### Birefringence, effective electron mass and transverse speed of sound computed for crystals that contain carbon

Below are birefringence, effective electron mass and transverse speed of sound of 9 crystals that contain carbon. All values were calculated with PBEsol using VASP.

| crystal | birefringence, extraordinary less ordinary index | electron mass (mₑ) | transverse speed of sound (km/s) |
|---|---|---|---|
| Rb2MgC2O6 (R-3m) | -0.1699 | 1.22 | 2.603 |
| CdCN2 (I-42d) | 0.4135 | 0.83 | 1.778 |
| CdCO3 (R-3c) | -0.2559 | 0.58 | 2.652 |
| SiCO4 (I4_1md) | -0.0788 | 0.48 | 4.762 |
| Li4AlGa3C4 (P-43m) | 0.0000 | 0.37 | 5.439 |
| Al4C3 (R-3m) | 0.2413 | 0.34 | 6.198 |
| Ge5SnC6 (P31m) | 0.0565 | 0.34 | 4.756 |
| LiAlC (P6_3/mmc) | 0.5031 | 0.32 | 4.866 |
| LiGaC (half-Heusler) | 0.0000 | 0.30 | 5.060 |

- Where the transverse speed of sound is higher, the effective electron mass is usually smaller.
- Li4AlGa3C4 and LiAlC go against this: Li4AlGa3C4 has the higher transverse speed of sound (5.439 km/s against 4.866 km/s), yet its effective electron mass is larger, 0.37 mₑ against 0.32 mₑ.
- Likewise, Al4C3 has a higher transverse speed of sound than LiGaC, with 6.198 km/s against 5.060 km/s, but a larger effective electron mass, with 0.34 mₑ against 0.30 mₑ.
- Rb2MgC2O6 has the largest effective electron mass in the table, 1.22 mₑ, and LiGaC the smallest, 0.30 mₑ.